# Young's modulus and lattice parameter a of crystals of space group P3m1

Calculated values of Young's modulus and lattice parameter a for 8 crystals of space group P3m1 follow. Method: vdW-DF-C09, program: SIESTA 5.4.2. Unlike the other columns, mean atomic mass follows directly from the formula.

| crystal | Young's modulus (GPa) | mean atomic mass (u) | a (Å) |
|---|---|---|---|
| BaCd2TeC | 65.76 | 100.4 | 4.2951 |
| Ge3Te2Se | 86.41 | 92.0 | 4.1472 |
| Ga2InSbAs2 | 71.38 | 87.6 | 4.2415 |
| Zn2TeSe | 61.61 | 84.3 | 4.1524 |
| Zn2SeS | 69.44 | 60.4 | 3.8808 |
| Ge3C | 121.21 | 57.5 | 3.6320 |
| MgSnN2 | 133.60 | 42.8 | 3.4546 |
| GaBP2 | 187.29 | 35.6 | 3.5209 |

- The Young's modulus and the lattice parameter a tend to move in opposite directions across the table.
- Compare BaCd2TeC with Zn2TeSe: Young's modulus 65.76 GPa and 61.61 GPa, lattice parameter a 4.2951 Å and 4.1524 Å. Here the higher Young's modulus comes with the larger lattice parameter a.
- The Young's modulus is highest for GaBP2 at 187.29 GPa and lowest for Zn2TeSe at 61.61 GPa.
- The 3 crystals that contain tellurium have a mean Young's modulus of 71.26 GPa, the others one of 116.58 GPa.